The numbers below are calculated, not measured. They give bulk modulus and elastic constant C44 for 10 crystals of space group P4/mmm, from PET-MAD-S 1.6 runs in UPET.

```
crystal    bulk modulus (GPa)  C44 (GPa)
CsNaF2                  31.70       8.49
CsHg4As3                23.80       8.50
K2PtF4                  25.38      11.45
Ge2SeS                  57.93      20.65
CdHgS2                  74.47      30.20
Sc2AlGaP4               94.06      32.60
ZnHgS2                  83.28      35.87
Ba2ZrPbO6              134.86      76.52
Ba2TiMoO6              169.30     104.80
K2TaVO6                186.67     112.93
```

- K2TaVO6 has the highest bulk modulus, at 186.67 GPa. CsHg4As3 has the lowest, at 23.80 GPa.
- There is a rough trend. A higher bulk modulus mostly comes with a higher elastic constant C44.
- CsHg4As3 and CsNaF2 are a counterexample. With 31.70 GPa against 23.80 GPa, CsNaF2 has the higher bulk modulus. But its elastic constant C44 is lower: 8.49 GPa, against 8.50 GPa for CsHg4As3.